### Calculated density of states near the Fermi level and maximum atomic spin moment of films with (0001) faces

The table lists the density of states near the Fermi level and maximum atomic spin moment of 15 films with (0001) faces, calculated with PBEsol in VASP 6.6.1.

| crystal | crystal structure | film | DOS within 0.2 eV of the Fermi level (states/eV per atom) | max. spin moment of an atom (μB) |
|---|---|---|---|---|
| Ti20Al9Si6(0001) | – | 11 Å, Si at the surface | 0.96 | 0.550 |
| Co3W(0001) | P6_3/mmc | 8.1 Å | 0.96 | 0.598 |
| Ni2Cu(0001) | – | 12 Å, Cu at the surface | 1.42 | 0.623 |
| Ni3Cu2(0001) | – | 10 Å, Cu at the surface | 1.30 | 0.652 |
| Ni(0001) | hcp | 8.0 Å | 2.00 | 0.668 |
| VWSi4(0001) | – | 9 Å, V at the surface | 0.61 | 0.721 |
| Fe3Mo(0001) | P6_3/mmc | 8.1 Å | 1.11 | 1.388 |
| Co2Ir(0001) | – | 12 Å, Ir at the surface | 1.05 | 1.652 |
| Co(0001) | hcp | 15.8 Å | 0.87 | 1.688 |
| CoPd(0001) | – | 8 Å, Pd at the surface | 0.99 | 1.704 |
| Co3Pd2(0001) | – | 10 Å, Pd at the surface | 1.07 | 1.748 |
| Fe3Ge(0001) | P6_3/mmc | 4.2 Å | 1.11 | 2.301 |
| FeCoNi(0001) | – | 12 Å, Fe at the surface | 1.45 | 2.348 |
| Fe3Ni2(0001) | R-3m | 4.0 Å | 1.15 | 2.721 |
| CrSn2(0001) | P6_422 | 9.9 Å | 0.81 | 3.391 |

Knowing the density of states near the Fermi level of a crystal in this table says little about its maximum atomic spin moment.